**Computed values for crystals of space group Pmm2 that contain carbon: density and volume per atom**

Calculations with PBEsol in VASP 6.6.1 gave the density and volume per atom of 11 crystals of space group Pmm2 that contain carbon. The table below shows the results. The mean atomic mass was not computed in the calculations. It is derived from the formula.

```
crystal       mean atomic mass (u)  density (g/cm³)  volume per atom (Å³)
MgAlB2C2                      16.2            2.542                 10.55
Si3GeC4                       25.6            3.968                 10.72
Si3SnC4                       31.4            4.508                 11.56
Si3GeSnC3                     39.0            4.676                 13.83
Si3PbC4                       42.4            5.913                 11.92
Zr2TiNbSi2C2                  50.4            5.587                 14.99
Nb4CN3                        53.2            8.201                 10.77
MgSnSeC                       58.5            4.704                 20.65
Si2Ge3Sn2C                    65.4            5.149                 21.10
NbGeSnC                       74.1            6.381                 19.27
NbW3C2N2                      87.1           14.002                 10.32
```

The density and the mean atomic mass tend to rise together. A higher density usually goes with a higher mean atomic mass. Si3PbC4 and MgSnSeC are an exception. Si3PbC4 has the higher density (5.913 g/cm³ against 4.704 g/cm³). Yet its mean atomic mass is lower, at 42.4 u against 58.5 u. The atoms of MgSnSeC are heavier than those of Si3PbC4, yet MgSnSeC is less dense. The reason is their volume. Each atom of MgSnSeC takes up 20.65 Å³, against 11.92 Å³ for Si3PbC4. Density is mean atomic mass divided by volume per atom, so the larger volume outweighs the higher mass. Nb4CN3 is another exception. Its density of 8.201 g/cm³ is higher than that of Si2Ge3Sn2C (5.149 g/cm³), yet its mean atomic mass of 53.2 u is lower than the 65.4 u of Si2Ge3Sn2C. The density of Si2Ge3Sn2C is below that of Nb4CN3, even though Si2Ge3Sn2C has the heavier atoms. This follows from the volume per atom. For Si2Ge3Sn2C it is 21.10 Å³, and for Nb4CN3 it is 10.77 Å³. The larger volume more than makes up for the higher mass. Of the crystals in the table, NbW3C2N2 has the highest density, at 14.002 g/cm³. MgAlB2C2 has the lowest, at 2.542 g/cm³. The 4 crystals that contain niobium have a mean density of 8.543 g/cm³. The others have a mean of 4.494 g/cm³.